The table below lists the band gaps of 8 crystals that contain selenium, calculated with RPBE in PySCF. The crystal structures were relaxed beforehand with PBE+D3(BJ), a different method from the one used for these calculations. You do not need a calculation for the mean atomic mass: it is determined by the formula alone.

```
crystal,band gap (eV),mean atomic mass (u)
KGaSeS (P3m1),0.00,55
GaInSeS (P3m1),0.82,74
Mo2Se3S (P3m1),0.71,77
WMoSe2S2 (R3m),0.65,84
HfSnSe2S2 (P2/m),0.00,87
WMoSe3S (P3m1),0.74,91
TaSeS (P6_3mc),0.00,97
W2Se3S (P3m1),0.86,106
```

For these crystals, knowing the band gap tells you little about the mean atomic mass. On average, the band gap is 0.75 eV for the 3 crystals that contain tungsten. For the remaining crystals it is 0.31 eV.